Computed mean nearest-neighbour distance and formation energy for crystals of space group P-4m2

For 9 crystals of space group P-4m2, we calculated mean nearest-neighbour distance and formation energy with PET-OMat-S in UPET. The results are in the table.

| crystal | mean nearest-neighbour distance (Å) | formation energy (eV/atom) |
|---|---|---|
| La2CuRhSb4 | 2.9544 | −0.7597 |
| HfCoNi | 2.5566 | −0.4249 |
| TiNbAl2Co4 | 2.5174 | −0.2972 |
| HfVS4 | 2.4512 | −0.8571 |
| RbInCuN2 | 2.3538 | 0.4347 |
| RbGaCuN2 | 2.2347 | 0.2306 |
| RbAlCuN2 | 2.1885 | −0.1718 |
| ZnSnN2 | 2.0759 | −0.0125 |
| ScAl5N6 | 1.9290 | −1.4373 |

There is no clear trend between formation energy and mean nearest-neighbour distance among these crystals. The series RbAlCuN2 −0.1718 eV/atom, RbGaCuN2 0.2306 eV/atom, RbInCuN2 0.4347 eV/atom shows the formation energy increasing steadily down the group.